**Calculated ionisation energy, electron affinity and surface energy of films that contain lithium**

The following table gives calculated values of ionisation energy, electron affinity and surface energy for 6 films that contain lithium. All values were obtained with WC in SIESTA.

| crystal | crystal structure | film | ionisation energy (eV) | electron affinity (eV) | surface energy (J/m²) |
|---|---|---|---|---|---|
| LiAlO2(001) | P4_12_12 | 6.3 Å | 6.42 | 2.62 | 1.817 |
| LiZnP(110) | half-Heusler | 6.1 Å | 4.13 | 3.50 | 0.799 |
| Na2LiF3(10-10) | P-3m1 | 8.2 Å | 6.41 | 1.09 | 0.813 |
| Li2ZnCdP2(11-20) | R3m | 4.2 Å | 4.05 | 2.45 | 0.653 |
| LiAgF2(100) | Pmn2_1 | 9.4 Å | 5.90 | 4.89 | 0.394 |
| LiAg2Br3(100) | Cmmm | 8.4 Å | 5.11 | 3.96 | 0.208 |

As a rule, though with some exceptions, the crystals with a larger electron affinity are those with a lower surface energy. LiAlO2(001) departs from this trend. Its electron affinity is larger than that of Na2LiF3(10-10) (2.62 eV against 1.09 eV), yet its surface energy is higher (1.817 J/m² against 0.813 J/m²). Within this set, the largest electron affinity belongs to LiAgF2(100) (4.89 eV), while the smallest electron affinity is found for Na2LiF3(10-10) (1.09 eV).